The values in the table below are the mean nearest-neighbour distance and density of 13 crystals that contain tin, calculated with MACE-MPA-0 using MACE 0.3.16. Unlike the other columns, the mean atomic mass was not calculated but simply taken from the formula.

\begin{tabular}{lrrrr}
\hline
crystal & structure & mean nearest-neighbour distance (Å) & density (g/cm³) & mean atomic mass (u) \\
\hline
KBa2Na3Sn2O8 & P1 & 2.26 & 4.63 & 46.76 \\
MgGeSn2N4 & C2 & 2.03 & 5.33 & 48.80 \\
Si5Ge4Sn & R3m & 2.44 & 3.99 & 54.97 \\
Mg3Sn3Se2S4 & P2/c & 2.68 & 4.35 & 59.60 \\
MgSnSe2 & P4/mmm & 2.91 & 5.06 & 75.24 \\
BeCdSn2As4 & I-42m & 2.42 & 5.31 & 82.32 \\
VSn2 & Fddd & 2.79 & 7.82 & 96.12 \\
Ta4GeSnC4 & Imm2 & 2.12 & 9.83 & 96.32 \\
NiPd2Sn4 & Cm & 2.72 & 8.72 & 106.62 \\
In2Ag3Sn & P4/mmm & 3.08 & 8.57 & 111.99 \\
Hg2GeSnSb3P & P1 & 2.59 & 6.52 & 123.60 \\
La5Sn3 & P6\_3/mcm & 3.30 & 6.44 & 131.33 \\
Sn5Bi3 & R3m & 3.15 & 8.14 & 152.56 \\
\hline
\end{tabular}

Ta4GeSnC4 comes out with the highest density in the table (9.83 g/cm³), and Si5Ge4Sn with the lowest density (3.99 g/cm³). The mean atomic mass follows the density fairly well, in the sense that crystals whose density is higher mostly have a higher mean atomic mass too. Ta4GeSnC4 and La5Sn3 go against the trend. With a density of 9.83 g/cm³, Ta4GeSnC4 lies above La5Sn3 at 6.44 g/cm³, while its mean atomic mass is lower, at 96.32 u against 131.33 u. The lower density of La5Sn3 compared with Ta4GeSnC4, despite its heavier atoms, comes down to volume. Each atom takes up 33.9 Å³, against 16.3 Å³ for Ta4GeSnC4, and since density is mean atomic mass over volume per atom, that is the whole explanation. The 3 crystals that contain magnesium have a mean density of 4.91 g/cm³, while the others average 7.00 g/cm³.